**Ionisation energy, band gap and electron affinity of films with (110) faces**

Table of ionisation energy, band gap and electron affinity for 6 films with (110) faces. The calculations were done in GPAW with PBE+D3. All geometries had been relaxed with r2SCAN before this step.

| crystal | crystal structure | film | ionisation energy (eV) | band gap (eV) | electron affinity (eV) |
|---|---|---|---|---|---|
| SiGeO4(110) | C222_1 | 14.9 Å | 8.2 | 4.3 | 3.87 |
| SiO2(110) | rutile | 8.9 Å | 7.6 | 3.6 | 4.01 |
| AgGaS2(110) | I-42d | 8.2 Å | 6.0 | 1.7 | 4.22 |
| AlN(110) | zinc blende | 9.3 Å | 5.6 | 2.7 | 2.95 |
| MgSnAs2(110) | I-42d | 10.8 Å | 5.1 | 0.8 | 4.31 |
| InAs(110) | zinc blende | 6.4 Å | 4.8 | 0.5 | 4.30 |

In most cases the crystal with the larger electron affinity has the smaller band gap. SiGeO4(110) and AlN(110) don't fit this. The electron affinity of SiGeO4(110) is larger (3.87 eV vs. 2.95 eV), but its band gap of 4.3 eV is larger than the 2.7 eV of AlN(110). Of all crystals in the table, MgSnAs2(110) has the largest electron affinity (4.31 eV) and AlN(110) the smallest electron affinity (2.95 eV).